For 6 crystals that contain zirconium, the band gap on the k-point mesh and net spin moment per atom were calculated with r2SCAN using VASP 6.6.1. The results are given in the table below. Structural relaxation had been carried out beforehand with PBE+U, and those structures were used without change. Gaps under 0.1 eV are given as zero. The mean atomic mass was not calculated but followed directly from the formula of each crystal.

\begin{tabular}{lrrr}
\hline
crystal & gap on the k-point mesh (eV) & net moment per atom (μB) & mean atomic mass (u) \\
\hline
ZrFeAgO4 (Pnma) & 1.59 & 0.00 & 45.56 \\
ZrZnNiO4 (C2) & 0.53 & 0.14 & 39.90 \\
ZrCo2O5 (Cmcm) & 0.43 & 0.00 & 36.14 \\
ZrCrPb2O6 (Pmm2) & 0.24 & 0.00 & 65.36 \\
Zr2Fe3CoO8 (C2/c) & 0.22 & 0.07 & 38.35 \\
Ba4Zr3VO12 (P4/mmm) & 0.00 & 0.05 & 53.30 \\
\hline
\end{tabular}

In this set of crystals, the band gap on the k-point mesh varied without any apparent dependence on the net spin moment per atom.